## Crystals of space group R3m: bulk modulus, minimum optical phonon frequency, formation energy and maximum zone-centre phonon frequency without LO shift

Let's start with the table. It has 7 crystals of space group R3m, and the bulk modulus, minimum optical phonon frequency, formation energy and maximum zone-centre phonon frequency without LO shift for each come from calculations with PBE+D3(BJ) in SIESTA.

| crystal | bulk modulus (GPa) | min. optical phonon at Γ (cm⁻¹) | formation energy (eV/atom) | max. phonon at Γ, no LO shift (cm⁻¹) |
|---|---|---|---|---|
| Mg2AsCl | 27.2 | 61.3 | −0.85 | 326.4 |
| LuTlPI | 27.5 | 48.5 | −1.08 | 264.3 |
| GaIn4Sb3P2 | 51.5 | 24.9 | −0.07 | 330.9 |
| In5As4P | 57.9 | 30.8 | −0.18 | 311.7 |
| InBSbP | 75.0 | 66.1 | 0.12 | 689.8 |
| Al2AsP | 78.2 | 86.1 | −0.50 | 429.3 |
| MgGeN2 | 125.1 | 137.0 | −0.55 | 793.1 |

If you sort by maximum zone-centre phonon frequency without LO shift, you'll see that the minimum optical phonon frequency mostly goes up along with it, so a higher maximum zone-centre phonon frequency without LO shift tends to come with a higher minimum optical phonon frequency. Against the trend, GaIn4Sb3P2 has a higher maximum zone-centre phonon frequency without LO shift than LuTlPI, 330.9 cm⁻¹ against 264.3 cm⁻¹, and a minimum optical phonon frequency that is lower, 24.9 cm⁻¹ against 48.5 cm⁻¹. The 3 crystals that contain indium have a mean minimum optical phonon frequency of 40.6 cm⁻¹, and the rest have one of 83.2 cm⁻¹. These calculations do not settle whether the crystals can be made. Some of them have only ever existed on paper.